## Elastic constant C33 and density of crystals that contain sodium

In this experiment 11 crystals that contain sodium were calculated with PET-MAD-S 1.6 in UPET, and their elastic constant C33 and density are set out below.

| crystal | structure | C33 (GPa) | density (g/cm³) |
|---|---|---|---|
| NaAgF2 | P3m1 | 107 | 5.246 |
| NaSnBr2F | P4/mmm | 93 | 3.478 |
| Na2TlBC2 | P-6m2 | 83 | 5.216 |
| Na2ClF | P4/mmm | 76 | 2.335 |
| NaYS2 | R-3m | 75 | 3.217 |
| Na2NCl | P-6m2 | 59 | 2.090 |
| NaAgAs | P6_3/mmc | 48 | 5.972 |
| Rb2NaBiF6 | P4/mmm | 48 | 4.554 |
| Cs2NaBr3 | P-3m1 | 26 | 3.685 |
| NaSr2SiBr | P4mm | 26 | 2.370 |
| Cs2NaI3 | P-3m1 | 22 | 3.832 |

Between elastic constant C33 and density the table reveals no consistent trend. Of the crystals in the table, NaAgAs has the highest density, at 5.972 g/cm³, and Na2NCl the lowest, at 2.090 g/cm³.